Calculated effective electron mass and density of crystals of space group Cc

This section records the effective electron mass and density calculated for 9 crystals of space group Cc. All values came from r2SCAN calculations carried out in VASP.

| crystal | electron mass (mₑ) | density (g/cm³) |
|---|---|---|
| Na3BSe2S | 1.417 | 2.8 |
| AlInS3 | 0.329 | 3.2 |
| HfSnO4 | 0.923 | 3.4 |
| SiGeN2O | 0.425 | 3.8 |
| Ca2YNbO6 | 3.083 | 4.0 |
| SnSeS | 0.323 | 4.1 |
| AlGa2As3 | 0.174 | 4.7 |
| MgInSiN3 | 0.301 | 4.8 |
| ZnInSiN3 | 0.246 | 5.8 |

The density ranged from 2.8 g/cm³ for Na3BSe2S to 5.8 g/cm³ for ZnInSiN3. The table showed a tendency for the density to be lower in crystals where the effective electron mass was larger.

One exception was Ca2YNbO6, whose effective electron mass of 3.083 mₑ was larger than the 0.329 mₑ of AlInS3, while its density, 4.0 g/cm³, was higher than that of AlInS3, 3.2 g/cm³. The 3 crystals that contain silicon had a mean density of 4.8 g/cm³, compared with 3.7 g/cm³ for the others.